**A table of minimum optical phonon frequency and density for crystals of space group I-42m that contain sulfur**

The minimum optical phonon frequency and density shown for these 14 crystals of space group I-42m that contain sulfur are calculated values, obtained with PBEsol in VASP 6.6.1. No calculation is behind the mean atomic mass. The formula of each crystal determines it.

```
crystal	min. optical phonon at Γ (cm⁻¹)	density (g/cm³)	mean atomic mass (u)
GaInAu2S4	-36	6.63	88.34
GaAg2BiS4	25	5.44	77.84
GaIn3S4	-48	4.85	67.80
ZrHf2TiS8	-54	5.30	62.71
AlCd2AgS4	42	4.46	60.99
CdCu2SnS4	60	4.86	60.81
Cu2HgSiS4	44	5.34	60.50
BeAg2SnS4	50	4.78	58.96
RbAg2PS4	27	4.26	57.55
Mg2InAgS4	57	3.58	49.94
LiGa2AgS4	60	3.94	47.81
AlGaCu2S4	88	4.02	44.00
SrLi2SnS4	96	3.34	43.56
Li2ZnSnS4	90	3.26	40.78
```

A higher minimum optical phonon frequency generally goes with a lower mean atomic mass here, although individual crystals may not follow it. CdCu2SnS4 and RbAg2PS4 do not fit the pattern. The minimum optical phonon frequency of CdCu2SnS4, 60 cm⁻¹, is higher than that of RbAg2PS4, 27 cm⁻¹, but its mean atomic mass is higher: 60.81 u versus 57.55 u. Averaged over the 3 crystals that contain lithium, the minimum optical phonon frequency comes to 82 cm⁻¹. For the others it is 23 cm⁻¹. At the top stands SrLi2SnS4, whose minimum optical phonon frequency of 96 cm⁻¹ is the highest in the table. At the other end lies ZrHf2TiS8, at -54 cm⁻¹. In the table, negative phonon frequencies stand for imaginary ones. An imaginary frequency means the structure is not stable in this form.